We calculated the Debye temperature and Poisson's ratio of 8 crystals that contain selenium with PBE in VASP. The table gives the values.

| crystal | elastic Debye temperature (K) | Poisson's ratio |
|---|---|---|
| Si2Se3S (C2) | 234.2 | 0.2010 |
| Mg3SnSe4 (Pm-3m) | 315.8 | 0.2500 |
| In2TeSe (P4/mmm) | 199.0 | 0.2942 |
| Zn4TeSe2O (P-42m) | 261.3 | 0.3184 |
| MgZnCdHgSe4 (Pm) | 197.1 | 0.3356 |
| Cd4Te3Se (P-43m) | 161.4 | 0.3458 |
| Cd3HgSe4 (P-43m) | 167.1 | 0.3550 |
| In2CdSe4 (spinel) | 188.4 | 0.3561 |

Across the table, the Poisson's ratio was generally lower for crystals whose Debye temperature was higher. Comparing In2CdSe4 with Cd4Te3Se went against the tendency: the Debye temperature of In2CdSe4 was higher (188.4 K against 161.4 K), yet its Poisson's ratio was higher (0.3561 against 0.3458). Among the crystals in the table, 4 contain cadmium. Their mean Poisson's ratio came to 0.3481, while the remaining crystals averaged 0.2659.